## Results for aluminium-doped crystals that contain selenium: substitution energy, change in volume per atom and distance to the site's neighbours

The table below lists the substitution energy, change in volume per atom and distance to the site's neighbours of 14 aluminium-doped crystals that contain selenium, calculated with PET-OMAD-S in UPET.

| crystal | crystal structure | defect | substitution energy (eV) | change in volume (%) | mean distance to neighbours (Å) |
|---|---|---|---|---|---|
| Pb2SeS | R-3m | Al-doped, cell of 28 atoms | -0.31 | -2.439 | 2.5708 |
| CdCu2SnSe4 | I-42m | Al-doped, cell of 32 atoms | -1.14 | -1.846 | 2.4145 |
| Cd2SnSeS2 | I4mm | Al-doped, cell of 30 atoms | -1.09 | -1.768 | 2.4935 |
| Cd3Se2S | P-3m1 | Al-doped, cell of 24 atoms | -0.58 | -1.407 | 2.6385 |
| Hg2TeSe | R3m | Al-doped, cell of 28 atoms | -1.05 | -1.007 | 2.5777 |
| Cd4Te2SeS | R3m | Al-doped, cell of 32 atoms | 0.07 | -0.869 | 2.5177 |
| HgSn2Pb3Se6 | P-1 | Al-doped, cell of 36 atoms | -0.30 | -0.783 | 2.6920 |
| CdHgTeSe | R3m | Al-doped, cell of 28 atoms | -0.44 | -0.778 | 2.5783 |
| Cd4Te3Se | Pm | Al-doped, cell of 32 atoms | 0.14 | -0.671 | 2.5648 |
| GaCuSe2 | I-42d | Al-doped, cell of 32 atoms | -0.56 | -0.115 | 2.4135 |
| ZnCu2SiSe4 | I-4 | Al-doped, cell of 32 atoms | 0.14 | 0.384 | 2.4249 |
| Zn2SeS | P-4m2 | Al-doped, cell of 32 atoms | -0.03 | 0.455 | 2.2994 |
| Zn3SeS2 | Imm2 | Al-doped, cell of 30 atoms | 0.09 | 0.526 | 2.3457 |
| ZnCdSe2 | P-4m2 | Al-doped, cell of 32 atoms | -0.08 | 0.680 | 2.4280 |

Crystals with a higher substitution energy mostly had a larger change in volume per atom as well, though not in every case. Al-doped Cd4Te3Se and Al-doped ZnCdSe2 went against the tendency. The substitution energy was higher for Al-doped Cd4Te3Se (0.14 eV) than for Al-doped ZnCdSe2 (-0.08 eV), while the change in volume per atom of Al-doped Cd4Te3Se (-0.671 %) was smaller than that of Al-doped ZnCdSe2 (0.680 %).

Al-doped ZnCdSe2 came out with the largest change in volume per atom, 0.680 %, while Al-doped Pb2SeS had the smallest change in volume per atom, -2.439 %. For the 4 crystals that contain zinc, the mean change in volume per atom came to 0.511 %, compared with -1.168 % for the others.

The defects were neutral, and their energies are for atoms exchanged with the pure elements.